The band gaps shown for these 13 crystals of space group I4/mmm that contain oxygen are calculated values, obtained with PBEsol in ABINIT. Mean atomic masses are fixed by the formula alone and are not outputs of the calculations.

```
crystal,mean atomic mass (u),band gap (eV)
Mg3ZnO4,25,2.6
Sr3Hf2O7,61,3.6
Sr2ZrO4,47,3.2
SrLi2Ta2O7,48,2.2
Sr2MoO4,48,0.0
CuBi2O4,78,0.0
Y2SeO2,58,2.1
RbCuO,55,1.1
Sc2SeO2,40,1.2
Hf2TiO6,56,1.4
Li2PbSb2O7,48,0.5
Ba3TeO2,95,1.3
Rb2Li2Br2O,52,2.1
```

In this table, band gap and mean atomic mass show no clear relation.